# Table of change in volume per atom and distance to the site's neighbours for point defects in crystals that contain silicon

This table collects our PBE results for the change in volume per atom and distance to the site's neighbours of 8 point defects in crystals that contain silicon. We run all calculations in GPAW.

```
crystal	crystal structure	defect	change in volume (%)	mean distance to neighbours (Å)
LaPt2Si2	P4/nmm	25% Ge	1.639	2.5158
SiC	P6_3mc	12.5% B	2.514	2.0145
W3MoSi8	Pmmm	Ge-doped, cell of 24 atoms	0.775	2.6630
SiGe5	Cm	25% Ga, +1.5% biaxial strain in the (11-20) plane	0.055	2.4899
SiGe	Pnma	Sb-doped, cell of 32 atoms	1.714	2.6304
Si5Ge	Cmc2_1	Al-doped, cell of 36 atoms	0.379	2.4736
SnSiO4	C222_1	In-doped, cell of 24 atoms	6.353	2.0486
Si	diamond	As-doped, cell of 32 atoms	0.025	2.4451
```

SiC with 12.5% B gives the smallest distance to the site's neighbours we find in this table, 2.0145 Å, while Ge-doped W3MoSi8 gives the largest distance to the site's neighbours, 2.6630 Å. Sorting by change in volume per atom leaves the distance to the site's neighbours without a clear pattern.